### Table of formation energy, lattice parameter a and static permittivity for crystals of space group P3m1 that contain carbon

All entries in the table come from PBEsol calculations in the unnamed code and give the formation energy, lattice parameter a and static permittivity of 7 crystals of space group P3m1 that contain carbon.

| crystal | formation energy (eV/atom) | a (Å) | static relative permittivity |
|---|---|---|---|
| SiSnC2 | 0.3979 | 3.313 | 12.0 |
| Si5SnC6 | -0.0060 | 3.158 | 11.1 |
| GeC | 0.3642 | 3.224 | 11.1 |
| Si7SnC8 | -0.0682 | 3.137 | 11.0 |
| GeSiC2 | 0.0637 | 3.147 | 10.8 |
| Si7GeC8 | -0.1875 | 3.097 | 10.7 |
| SiC | -0.2740 | 3.079 | 10.6 |

A higher static permittivity mostly goes with a larger lattice parameter a, though not in every case. Exceptions exist. One is Si7SnC8, whose static permittivity of 11.0 is higher than the 10.8 of GeSiC2, while its lattice parameter a of 3.137 Å is smaller than the 3.147 Å of GeSiC2. Of all entries, SiSnC2 has the highest static permittivity, at 12.0, and SiC the lowest static permittivity, at 10.6. Grouping the crystals by whether they contain tin gives a mean static permittivity of 11.4 for the 3 that do and 10.8 for the others.